The table holds calculated change in volume per atom and distance to the site's neighbours. It covers 12 point defects in crystals that contain silicon. The method is PBE, and the program is VASP 6.6.1.

```
crystal    crystal structure                      defect  change in volume (%)  mean distance to neighbours (Å)
Sr5Si2Se              P4/mmm                      20% La                −4.692                             3.34
NbSi2                 P6_222                    16.7% As                 1.911                             2.89
PtSi                    Pnma                      25% Ag                 3.334                             2.76
HfTiSi4                 Amm2                      25% Ga                 2.468                             2.70
Si4GeSn3               P-43m  Sb-doped, cell of 32 atoms                 2.052                             2.68
Si2Ge3Sn5                 Cm                    16.7% Al                 0.035                             2.60
Si7Ge2C3                  Cm  As-doped, cell of 36 atoms                 0.339                             2.39
NiSi2               fluorite                    6.25% Co                −0.397                             2.33
SiGe5N8                 R-3m   O-doped, cell of 28 atoms                 1.522                             2.05
Si3N4                   P31c  Fe-doped, cell of 28 atoms                 1.857                             1.87
ZnSiO3                  Imm2                    16.7% Al                 3.143                             1.79
SiO2                  P3_121                     11.1% B                −3.619                             1.47
```

The change in volume per atom ranges from −4.692 % for Sr5Si2Se with 20% La to 3.334 % for PtSi with 25% Ag. The distance to the site's neighbours does not follow the change in volume per atom in any clear way here.